We computed the Young's modulus, density and longitudinal speed of sound of 12 crystals that contain tin with PET-MAD-S 1.6 in UPET. The values are listed below.

| crystal | structure | Young's modulus (GPa) | density (g/cm³) | longitudinal speed of sound (km/s) |
|---|---|---|---|---|
| BaSrSn6 | Fm-3m | 50 | 6.54 | 3.2 |
| CaZnSnSe4 | Aem2 | 40 | 4.52 | 3.3 |
| CaCuAuSn2 | P2/c | 58 | 7.82 | 3.5 |
| GeSn14C | F-43m | 51 | 5.74 | 3.5 |
| SnP | P-3m1 | 46 | 4.87 | 3.6 |
| CdSnTeS | P4/mmm | 69 | 6.10 | 3.8 |
| Sr4Al3InSn4 | P3m1 | 64 | 4.77 | 3.9 |
| IrSnSe | P2_1/c | 168 | 10.61 | 4.4 |
| Nb2VSn | Ama2 | 134 | 8.43 | 5.0 |
| Si2Ge3Sn | Cmc2_1 | 108 | 4.62 | 5.2 |
| GeSn5C4 | Imm2 | 159 | 6.63 | 5.4 |
| Li8SnO6 | P6_3cm | 109 | 3.03 | 6.6 |

In most cases, a higher longitudinal speed of sound goes together with a higher Young's modulus. Li8SnO6 is an exception to this trend: its longitudinal speed of sound is higher than that of IrSnSe (6.6 km/s against 4.4 km/s), yet its Young's modulus is lower (109 GPa against 168 GPa). The highest Young's modulus in the table belongs to IrSnSe, with 168 GPa, and the lowest Young's modulus to CaZnSnSe4, with 40 GPa.